The table below lists the maximum zone-centre phonon frequency without LO shift and formation energy of 8 crystals of four elements, as they were calculated with PET-OMat-S in UPET.

```
crystal            max. phonon at Γ, no LO shift (cm⁻¹)  formation energy (eV/atom)
Na5YSe2S2 (P2_1)                                  301.3                     -1.2940
CaCdGeSe3 (P-6)                                   169.1                     -0.6502
Cd4Te2SeS (R3m)                                   248.6                     -0.5165
MgHgAsBr (R3m)                                    288.2                     -0.4770
Ni3Ir3Si2Ge (P-6)                                 393.4                     -0.4158
BaScInSi2 (Cmmm)                                  448.2                     -0.3081
Rb2VCS (P-6m2)                                    472.7                      0.3092
NiCuBC (Amm2)                                    1134.9                      0.3288
```

The highest maximum zone-centre phonon frequency without LO shift in the table was that of NiCuBC, 1134.9 cm⁻¹, and the lowest was that of CaCdGeSe3, 169.1 cm⁻¹. As a tendency, the maximum zone-centre phonon frequency without LO shift increased along with the formation energy across the table. This did not hold for Cd4Te2SeS and Na5YSe2S2. The formation energy of Cd4Te2SeS was higher (-0.5165 eV/atom against -1.2940 eV/atom), while its maximum zone-centre phonon frequency without LO shift was lower (248.6 cm⁻¹ against 301.3 cm⁻¹). Calculations of this kind did not show whether all of these crystals could be made, and some of them existed only on paper.